### Computed values for crystals that contain aluminium: elastic constant C44, elastic constant C13 and volume per atom

The table lists the elastic constant C44, elastic constant C13 and volume per atom of 12 crystals that contain aluminium. The values were calculated with MACE-MPA-0 in MACE 0.3.16. These calculations do not tell whether each crystal can be made. Some are known only on paper.

```
crystal               C44 (GPa)  C13 (GPa)  volume per atom (Å³)
AlBAsN (P3m1)              58.9       58.1                 12.72
MnZn2Al2Ni3 (P4/mmm)      111.0      125.9                 12.36
Hf4Al2CO (P-3m1)           97.8      105.0                 16.07
LaAl2Ga5O12 (R3)           58.4      102.2                 10.43
AlGaSe3 (R32)              17.1       38.6                 21.55
LuAl3O6 (R3)               98.5       97.5                  9.75
AlGaBP3 (P3m1)             37.1       56.1                 17.74
InAlN2 (P4/mmm)           157.0      159.1                 10.96
AlGaBi2O6 (R3)             41.2       37.7                 12.10
AlGa4In3As8 (R3m)          21.6       31.8                 25.96
Al2CuPt2 (P3m1)            33.9      104.6                 16.06
Al3GaInN5 (R3m)            74.8       81.4                 11.80
```

Most crystals with a larger volume per atom show a lower elastic constant C44. Compare MnZn2Al2Ni3 and LaAl2Ga5O12. The volume per atom is 12.36 Å³ for MnZn2Al2Ni3 and 10.43 Å³ for LaAl2Ga5O12. The elastic constant C44 is 111.0 GPa for MnZn2Al2Ni3 and 58.4 GPa for LaAl2Ga5O12. So MnZn2Al2Ni3 has the larger volume per atom but the higher elastic constant C44.

The volume per atom of Hf4Al2CO and Al2CuPt2 is nearly the same (16.07 Å³ and 16.06 Å³). Their elastic constant C44 values, 97.8 GPa and 33.9 GPa, are clearly apart. AlGa4In3As8 has the largest volume per atom in the table (25.96 Å³). The smallest belongs to LuAl3O6 (9.75 Å³).